Results for point defects in crystals that contain lanthanum: gap between filled and empty levels and maximum shift of a host atom

For 6 point defects in crystals that contain lanthanum, the table gives the gap between filled and empty levels and maximum shift of a host atom. The values come from calculations with PBEsol, carried out in GPAW 26.7.0.

| crystal | crystal structure | defect | gap between filled and empty levels (eV) | max. shift of a host atom (Å) |
|---|---|---|---|---|
| La3AgSiS7 | P6_3 | Ar interstitial, cell of 25 atoms | 1.804 | 1.1 |
| SrLa2Se2S2 | Cc | Sr vacancy, cell of 27 atoms | 1.031 | 0.7 |
| La2O3 | P-3m1 | O vacancy (6-fold site), cell of 29 atoms | 0.370 | 0.1 |
| LaAlSi | I4_1md | Si-on-Al antisite, cell of 30 atoms | 0.000 | 0.1 |
| LaPtSb | half-Heusler | La vacancy, cell of 23 atoms | 0.000 | 0.1 |
| La2Sn2O7 | Fd-3m | O vacancy (next to 4 La), cell of 43 atoms | 0.000 | 0.0 |

On the whole, the crystals with the larger gap between filled and empty levels are also those with the larger maximum shift of a host atom.